Crystals with the rock-salt structure: volume per atom and density

We run SCAN calculations in VASP on 9 crystals with the rock-salt structure and collect their volume per atom and density in the table below. The mean atomic mass in the table doesn't come from the calculations. We get it straight from the formula.

```
crystal  volume per atom (Å³)  mean atomic mass (u)  density (g/cm³)
CaO                      13.8                 28.04              3.4
CaS                      23.1                 36.07              2.6
NbC                      11.2                 52.46              7.8
CaSe                     26.1                 59.52              3.8
YAs                      24.6                 81.91              5.5
CaTe                     32.5                 83.84              4.3
CdSe                     22.9                 95.69              6.9
GeTe                     26.2                100.11              6.3
LaBi                     36.3                173.94              8.0
```

Mean atomic mass and volume per atom tend to move together here: a higher mean atomic mass usually comes with a larger volume per atom. One exception shows up with CdSe and CaSe: CdSe has the higher mean atomic mass (95.69 u against 59.52 u), and still its volume per atom is smaller, 22.9 Å³ against 26.1 Å³.